Crystals that contain phosphorus: computed maximum atomic spin moments

I calculated the maximum atomic spin moments of 6 crystals that contain phosphorus with rev-vdW-DF2 in VASP 6.6.1. The results are in the table. Structure relaxation was done earlier, with PBE. Unlike the other columns, the mean atomic mass follows directly from the formula.

\begin{tabular}{lrrr}
\hline
crystal & structure & max. spin moment of an atom (μB) & mean atomic mass (u) \\
\hline
Mn3Co3SbAsP & P-6 & 2.921 & 63.25 \\
MnNiP & P-62m & 2.335 & 48.20 \\
MnAuP & P-62m & 3.687 & 94.29 \\
MnCoP & P-62m & 2.683 & 48.28 \\
MnCuP & P-62m & 2.512 & 49.82 \\
MnPtP & P-62m & 3.117 & 93.66 \\
\hline
\end{tabular}

The maximum atomic spin moment is largest for MnAuP (3.687 μB) and smallest for MnNiP (2.335 μB). There is a tendency for the maximum atomic spin moment to be larger in crystals whose mean atomic mass is higher. An exception is MnCuP: its mean atomic mass is higher than that of MnCoP (49.82 u against 48.28 u), yet its maximum atomic spin moment is smaller (2.512 μB against 2.683 μB).